Table of maximum atomic spin moments for crystals that contain titanium

The table below lists maximum atomic spin moments for 6 crystals that contain titanium, calculated with PBE in GPAW. The crystal structures had been relaxed with PBEsol before these calculations. The mean atomic mass column comes from the formulas, not from the calculations.

```
crystal           mean atomic mass (u)  max. spin moment of an atom (μB)
HfTiWMoO8 (Pm)                   52.84                              1.09
HfTiMo2O8 (P2/m)                 45.52                              1.52
TiGa3O6 (R3)                     35.30                              0.70
SrTi3O6 (R32)                    32.72                              0.87
TiVO4 (Pmc2_1)                   27.13                              0.97
TiAlN2 (P3m1)                    25.72                              0.27
```

In most pairs of crystals, the one with the higher mean atomic mass also has the larger maximum atomic spin moment. TiGa3O6 and TiVO4 go against this tendency. TiGa3O6 has the higher mean atomic mass (35.30 u against 27.13 u), yet its maximum atomic spin moment is smaller (0.70 μB against 0.97 μB). The largest maximum atomic spin moment in the table belongs to HfTiMo2O8 (1.52 μB), the smallest to TiAlN2 (0.27 μB).